## Maximum shift of a host atom and maximum gap near the Fermi level of point defects in crystals that contain bromine

The table below lists the maximum shift of a host atom and maximum gap near the Fermi level of 6 point defects in crystals that contain bromine, calculated with r2SCAN in GPAW.

```
crystal    crystal structure                               defect  max. shift of a host atom (Å)  max. gap near the Fermi level (eV)
Sr3AsBr3               Pm-3m  Br-on-As antisite, cell of 28 atoms                            0.2                                2.15
CaBr2               P4_2/mnm         Ca vacancy, cell of 23 atoms                            0.1                                5.01
LiBr               rock salt         Li vacancy, cell of 53 atoms                            0.1                                5.84
SrHBr                 P4/nmm          H vacancy, cell of 23 atoms                            0.0                                2.74
Na6BrClO2              Fm-3m  Br-on-Cl antisite, cell of 40 atoms                            0.0                                2.64
RbBr               rock salt         Br vacancy, cell of 31 atoms                            0.0                                3.98
```

Start with the extremes: the maximum gap near the Fermi level is largest for the Li vacancy in LiBr, at 5.84 eV, and smallest for the Br-on-As antisite in Sr3AsBr3, at 2.15 eV. Knowing the maximum gap near the Fermi level of a crystal here tells you little about its maximum shift of a host atom.